**Surface energy, minimum direct gap and electron affinity of selected films that contain silver**

All values below are calculated results, not measurements: surface energy, minimum direct gap and electron affinity of 10 films that contain silver, obtained with r2SCAN using the unnamed plane-wave code.

```
crystal	crystal structure	film	surface energy (J/m²)	minimum direct gap (eV)	electron affinity (eV)
AgCl(110)	rock salt	15.4 Å	0.404	1.53	4.351
Ag2SnSeS2(100)	Cmc2_1	18.3 Å	0.192	0.90	4.579
Ag2SnTe2Se(010)	Cmc2_1	20.1 Å	0.142	0.44	4.639
InAgSe2(110)	I-42d	8.8 Å	0.352	1.44	4.453
Na3Ag2Cl5(010)	Immm	5.5 Å	0.197	2.95	2.731
Cs2YAgF6(110)	Fm-3m	13.3 Å	0.322	3.20	2.837
AlAgHg2S4(100)	I-42m	5.8 Å	0.418	2.49	4.187
GaInAg2Se4(100)	I-4	6.0 Å	0.589	1.08	4.777
LaAgSO(100)	P4/nmm	16.4 Å	0.967	1.43	2.656
Ag2HgSiTe4(100)	I-42m	6.3 Å	0.333	1.31	4.139
```

Minimum direct gap ranges from 0.44 eV for Ag2SnTe2Se(010) to 3.20 eV for Cs2YAgF6(110). In most cases, the crystal with the larger electron affinity has the smaller minimum direct gap. The tendency breaks for AlAgHg2S4(100) and LaAgSO(100). Although the electron affinity of AlAgHg2S4(100) (4.187 eV) is larger than that of LaAgSO(100) (2.656 eV), the minimum direct gap of AlAgHg2S4(100) (2.49 eV) is larger than that of LaAgSO(100) (1.43 eV). AgCl(110) and Ag2HgSiTe4(100) are another exception: AgCl(110) has the larger electron affinity (4.351 eV against 4.139 eV), yet its minimum direct gap is larger (1.53 eV against 1.31 eV). The electron affinity of AlAgHg2S4(100) (4.187 eV) is close to that of Ag2HgSiTe4(100) (4.139 eV). Their minimum direct gap values, 2.49 eV and 1.31 eV, are not.